### Calculated values for crystals of space group Cm: mean nearest-neighbour distance, Young's modulus, formation energy and density

Here we turn to 17 crystals of space group Cm. Their mean nearest-neighbour distance, Young's modulus, formation energy and density, as listed in the table, come from calculations with MACE-MPA-0+D3(BJ) performed in MACE.

```json
[
  {"crystal": "Cd6Te5Se", "mean nearest-neighbour distance (Å)": 2.78, "Young's modulus (GPa)": 29.56, "formation energy (eV/atom)": -0.389, "density (g/cm³)": 5.66},
  {"crystal": "MgCd2HgTe4", "mean nearest-neighbour distance (Å)": 2.81, "Young's modulus (GPa)": 31.36, "formation energy (eV/atom)": -0.396, "density (g/cm³)": 5.74},
  {"crystal": "GaIn3Te2SeS", "mean nearest-neighbour distance (Å)": 2.64, "Young's modulus (GPa)": 35.45, "formation energy (eV/atom)": -0.405, "density (g/cm³)": 5.31},
  {"crystal": "InSb3Te4Se2", "mean nearest-neighbour distance (Å)": 2.88, "Young's modulus (GPa)": 36.39, "formation energy (eV/atom)": -0.220, "density (g/cm³)": 6.44},
  {"crystal": "Hf2Sn2Se7S", "mean nearest-neighbour distance (Å)": 2.65, "Young's modulus (GPa)": 42.29, "formation energy (eV/atom)": -0.920, "density (g/cm³)": 6.48},
  {"crystal": "ZrSn2Se3S3", "mean nearest-neighbour distance (Å)": 2.61, "Young's modulus (GPa)": 45.38, "formation energy (eV/atom)": -0.784, "density (g/cm³)": 5.07},
  {"crystal": "Bi5SbTe8Se", "mean nearest-neighbour distance (Å)": 3.06, "Young's modulus (GPa)": 46.37, "formation energy (eV/atom)": -0.255, "density (g/cm³)": 7.62},
  {"crystal": "Ga3TeSe2", "mean nearest-neighbour distance (Å)": 2.48, "Young's modulus (GPa)": 49.63, "formation energy (eV/atom)": -0.504, "density (g/cm³)": 5.26},
  {"crystal": "AlGa2In3Sb6", "mean nearest-neighbour distance (Å)": 2.71, "Young's modulus (GPa)": 53.95, "formation energy (eV/atom)": -0.060, "density (g/cm³)": 5.43},
  {"crystal": "MgZn3Cd2O6", "mean nearest-neighbour distance (Å)": 2.02, "Young's modulus (GPa)": 78.10, "formation energy (eV/atom)": -1.632, "density (g/cm³)": 5.58},
  {"crystal": "Al3Ga3SbAs5", "mean nearest-neighbour distance (Å)": 2.46, "Young's modulus (GPa)": 85.08, "formation energy (eV/atom)": -0.312, "density (g/cm³)": 4.60},
  {"crystal": "Mo3SeS5", "mean nearest-neighbour distance (Å)": 2.42, "Young's modulus (GPa)": 114.76, "formation energy (eV/atom)": -0.945, "density (g/cm³)": 5.41},
  {"crystal": "MgZn2Be2O5", "mean nearest-neighbour distance (Å)": 1.76, "Young's modulus (GPa)": 163.39, "formation energy (eV/atom)": -2.268, "density (g/cm³)": 4.34},
  {"crystal": "ScTaNbAlO8", "mean nearest-neighbour distance (Å)": 1.91, "Young's modulus (GPa)": 165.39, "formation energy (eV/atom)": -3.143, "density (g/cm³)": 5.04},
  {"crystal": "Mg2ZrHfTi2O10", "mean nearest-neighbour distance (Å)": 1.96, "Young's modulus (GPa)": 166.36, "formation energy (eV/atom)": -3.298, "density (g/cm³)": 4.75},
  {"crystal": "AlGa3O6", "mean nearest-neighbour distance (Å)": 1.86, "Young's modulus (GPa)": 199.88, "formation energy (eV/atom)": -2.376, "density (g/cm³)": 5.33},
  {"crystal": "ZrHf5N6O3", "mean nearest-neighbour distance (Å)": 2.11, "Young's modulus (GPa)": 218.25, "formation energy (eV/atom)": -2.327, "density (g/cm³)": 10.47}
]
```

Broadly speaking, mean nearest-neighbour distance and Young's modulus move in opposite directions: the crystals whose mean nearest-neighbour distance is larger mostly show a lower Young's modulus. Counter to this trend, the mean nearest-neighbour distance of Bi5SbTe8Se (3.06 Å) is larger than that of GaIn3Te2SeS (2.64 Å), and yet the Young's modulus of Bi5SbTe8Se (46.37 GPa) is higher than that of GaIn3Te2SeS (35.45 GPa). A further exception is provided by ZrHf5N6O3 and MgZn2Be2O5. Although ZrHf5N6O3 has the larger mean nearest-neighbour distance (2.11 Å against 1.76 Å), its Young's modulus is higher than that of MgZn2Be2O5 (218.25 GPa against 163.39 GPa).